### Crystals that contain iron and their maximum atomic spin moments

This table covers maximum atomic spin moments for 13 crystals that contain iron. The numbers come from calculations. They were run in FLEUR with LDA. The geometries were not relaxed in this step. They had been relaxed with PBE before. The atomic mass values are not results of the calculations. They follow from the composition in the formula.

| crystal | max. spin moment of an atom (μB) | mean atomic mass (u) |
|---|---|---|
| Al4Fe2CoRh (P4/mmm) | 0.53 | 48 |
| Fe3Si (Pm-3n) | 1.99 | 49 |
| ScFe5 (P6/mmm) | 1.86 | 54 |
| Fe2Ni (antifluorite) | 2.70 | 57 |
| Fe5Co3Ni2 (Cmmm) | 2.67 | 57 |
| MnFeNi6 (P4/mmm) | 3.12 | 58 |
| AlInFe2Co4 (R-3m) | 2.70 | 61 |
| Fe3Co2Rh (Pmma) | 2.89 | 65 |
| FeRu (CsCl type) | 2.39 | 78 |
| MnFe2Pd3 (P2/m) | 3.57 | 81 |
| FeNi9Pt2 (P4/mmm) | 2.80 | 81 |
| FeNi2Pt (Pmm2) | 2.95 | 92 |
| FeCoNi2Pd2Pt2 (Pmmm) | 3.08 | 104 |

MnFe2Pd3 has the largest maximum atomic spin moment in the table, at 3.57 μB. Al4Fe2CoRh has the smallest, at 0.53 μB. The mean atomic mass tends to follow the maximum atomic spin moment. Crystals whose maximum atomic spin moment is larger mostly have a mean atomic mass that is higher.

MnFeNi6 and FeNi9Pt2 break this trend. MnFeNi6 has the larger maximum atomic spin moment of the two, 3.12 μB against 2.80 μB. Yet its mean atomic mass is lower: 58 u against 81 u. The same kind of exception appears with Fe2Ni and FeRu. Fe2Ni has the larger maximum atomic spin moment of the two. It has 2.70 μB, and FeRu has 2.39 μB. The mean atomic mass of Fe2Ni is nonetheless lower. Fe2Ni has 57 u, and FeRu has 78 u. The maximum atomic spin moment of MnFeNi6 is 3.12 μB. The maximum atomic spin moment of FeCoNi2Pd2Pt2 is 3.08 μB, nearly the same. The mean atomic mass is 58 u for MnFeNi6 and 104 u for FeCoNi2Pd2Pt2.